For 7 crystals of space group I-42m, the density, band gap and lattice parameter a were calculated with optB86b-vdW using VASP, and the results are gathered in the following table. It should be kept in mind that the mean atomic mass is determined by the formula and is not an outcome of the calculations.

| crystal | density (g/cm³) | mean atomic mass (u) | band gap (eV) | a (Å) |
|---|---|---|---|---|
| Zn2AlAgS4 | 4.00 | 49.23 | 1.81 | 5.5380 |
| ScZn2CuSe4 | 4.86 | 69.39 | 1.32 | 5.6820 |
| Zn2AlAgSe4 | 5.05 | 72.69 | 1.00 | 5.8245 |
| AlGaIn2Sb4 | 5.21 | 101.67 | 0.00 | 6.3670 |
| In3TlS4 | 5.58 | 84.63 | 0.00 | 7.7348 |
| HfSn3O8 | 8.02 | 55.22 | 1.73 | 5.0645 |
| Hf3SnO8 | 9.69 | 65.18 | 3.61 | 5.0661 |

The lattice parameter a and the band gap tend to run in opposite directions here: a larger lattice parameter a usually goes together with a smaller band gap. An exception can be seen in Zn2AlAgS4 compared with HfSn3O8, since Zn2AlAgS4 has a larger lattice parameter a (5.5380 Å as opposed to 5.0645 Å) but a larger band gap (1.81 eV as opposed to 1.73 eV). Within this set, In3TlS4 has the largest lattice parameter a, at 7.7348 Å, whereas HfSn3O8 has the smallest lattice parameter a, at 5.0645 Å.